**Table of change in volume per atom and distance to the site's neighbours for point defects in crystals that contain titanium**

Listed below are 14 point defects in crystals that contain titanium with their change in volume per atom and distance to the site's neighbours, as obtained from PET-OMat-S calculations in UPET.

```json
[
  {"crystal": "ZrTi2N3", "crystal structure": "I4/mmm", "defect": "V-doped, cell of 30 atoms", "change in volume (%)": -0.38, "mean distance to neighbours (Å)": 2.191},
  {"crystal": "Ti5NbN6", "crystal structure": "P-3m1", "defect": "4.17% C", "change in volume (%)": 0.33, "mean distance to neighbours (Å)": 2.120},
  {"crystal": "Ti3In", "crystal structure": "P6_3/mmc", "defect": "Pb-doped, cell of 24 atoms", "change in volume (%)": 0.45, "mean distance to neighbours (Å)": 2.984},
  {"crystal": "Ti2N", "crystal structure": "I4_1/amd", "defect": "10% C", "change in volume (%)": 0.56, "mean distance to neighbours (Å)": 2.092},
  {"crystal": "TiCo3", "crystal structure": "Cu3Au type", "defect": "Ta-doped, cell of 32 atoms", "change in volume (%)": 0.77, "mean distance to neighbours (Å)": 2.556},
  {"crystal": "LiTiO2", "crystal structure": "R-3m", "defect": "N-doped, cell of 28 atoms", "change in volume (%)": 0.84, "mean distance to neighbours (Å)": 2.066},
  {"crystal": "TiSb2", "crystal structure": "I4/mcm", "defect": "Zr-doped, cell of 24 atoms", "change in volume (%)": 1.43, "mean distance to neighbours (Å)": 2.995},
  {"crystal": "TiMo2SiC4", "crystal structure": "P3m1", "defect": "25% Ta", "change in volume (%)": 1.69, "mean distance to neighbours (Å)": 2.068},
  {"crystal": "ZrHfTi2O8", "crystal structure": "Pm", "defect": "Sb-doped, cell of 24 atoms", "change in volume (%)": 1.76, "mean distance to neighbours (Å)": 2.057},
  {"crystal": "ZrTiPt2Si4", "crystal structure": "Pm", "defect": "25% Au", "change in volume (%)": 1.77, "mean distance to neighbours (Å)": 2.722},
  {"crystal": "TiNbN2", "crystal structure": "Pmm2", "defect": "25% C", "change in volume (%)": 1.83, "mean distance to neighbours (Å)": 2.221},
  {"crystal": "ZrTi4N5", "crystal structure": "C2/m", "defect": "Sn-doped, cell of 30 atoms", "change in volume (%)": 2.15, "mean distance to neighbours (Å)": 2.181},
  {"crystal": "Zr2TiPtSi4", "crystal structure": "Pm", "defect": "12.5% As, −2% biaxial strain in the (001) plane", "change in volume (%)": 2.21, "mean distance to neighbours (Å)": 2.817},
  {"crystal": "ZrTiC2", "crystal structure": "R-3m", "defect": "25% P", "change in volume (%)": 11.06, "mean distance to neighbours (Å)": 2.594}
]
```

The largest change in volume per atom in the table is found for ZrTiC2 with 25% P (11.06 %), the smallest for V-doped ZrTi2N3 (-0.38 %). In this table, the change in volume per atom does not follow the distance to the site's neighbours in any clear way.